# Crystals of three elements and their calculated band gaps

Calculations with vdW-DF3-opt1 in Quantum ESPRESSO provide the band gaps of the 9 crystals of three elements compiled below. Before these calculations, all structures were relaxed with HSE06. The mean atomic mass requires no calculation, since it is fixed by the chemical formula.

| crystal | structure | mean atomic mass (u) | band gap (eV) |
|---|---|---|---|
| SiC3N4 | Pm | 15.0 | 1.5 |
| SiCN2 | Pmn2_1 | 17.0 | 1.6 |
| Si3CN4 | Pm | 19.0 | 1.0 |
| Mg2AsP7 | P1 | 34.0 | 0.4 |
| BaSnF6 | R-3m | 46.3 | 5.1 |
| YTaO4 | P2/c | 55.6 | 4.1 |
| LaNbS4 | C2/c | 60.0 | 0.5 |
| InBiO3 | R3c | 74.4 | 3.2 |
| AuIrTe2 | R-3m | 161.1 | 0.2 |

With 5.1 eV, BaSnF6 shows the largest band gap of the crystals listed, whereas AuIrTe2 shows the smallest band gap, 0.2 eV. No clear relation between mean atomic mass and band gap is apparent in this table.